**Crystals of space group P4/nmm that contain silver and their density, lattice parameter a and formation energy**

I ran 9 crystals of space group P4/nmm that contain silver through UPET at the PET-OMat-S level. The table gives their density, lattice parameter a and formation energy. The mean atomic mass follows from the formula alone. The calculations don't give it.

\begin{tabular}{lrrrr}
\hline
crystal & mean atomic mass (u) & density (g/cm³) & a (Å) & formation energy (eV/atom) \\
\hline
BeAgP & 49.3 & 5.6 & 3.707 & -0.0590 \\
AlAg & 67.4 & 6.6 & 3.497 & -0.0633 \\
CoNiCu4Ag2 & 73.4 & 9.3 & 3.802 & 0.2038 \\
Cu2Ag & 78.3 & 9.0 & 3.642 & 0.1578 \\
CoCu4Ag2Rh & 79.0 & 9.7 & 3.961 & 0.2125 \\
CuAg & 85.7 & 9.6 & 2.858 & 0.0623 \\
NiAg2Sn & 98.3 & 9.6 & 4.329 & -0.0256 \\
Ag2IBr & 105.6 & 6.5 & 4.274 & -0.3563 \\
AgPb & 157.5 & 10.6 & 3.417 & 0.0321 \\
\hline
\end{tabular}

There is no clear trend between lattice parameter a and density in these crystals.